Calculated volume per atom and effective electron mass for crystals that contain hafnium

We calculated the volume per atom and effective electron mass of 9 crystals that contain hafnium with r2SCAN+D3(BJ)-ATM. The calculations were run in the unnamed code, and the results are collected in the table below. The mean atomic mass is not a result of the calculations. It follows directly from the chemical formula.

\begin{tabular}{lrrrr}
\hline
crystal & structure & volume per atom (Å³) & mean atomic mass (u) & electron mass (mₑ) \\
\hline
MgHfSi2O7 & C2 & 11.360 & 34 & 0.7 \\
BaHfAl2O6 & R32 & 10.736 & 47 & 0.6 \\
Sr2HfSiO6 & Fm-3m & 11.520 & 48 & 0.7 \\
Zr3HfO8 & P1 & 11.262 & 48 & 2.5 \\
Sr2HfGeO6 & Fm-3m & 12.245 & 52 & 0.9 \\
Sr2HfSnO6 & Fm-3m & 13.580 & 57 & 0.4 \\
HfAlCN & P3m1 & 11.085 & 58 & 0.4 \\
ZrHf3O8 & P1 & 11.135 & 63 & 2.0 \\
ZrHf3Se3S5 & Cm & 23.848 & 85 & 0.6 \\
\hline
\end{tabular}

The series Sr2HfSiO6 0.7 mₑ, Sr2HfGeO6 0.9 mₑ, Sr2HfSnO6 0.4 mₑ replaces one element by the next member of its group at each step. The effective electron mass does not move the same way throughout. In this table the mean atomic mass and the effective electron mass show no clear relation to each other. The 3 crystals that contain zirconium have a mean effective electron mass of 1.7 mₑ. For the others the mean is 0.6 mₑ.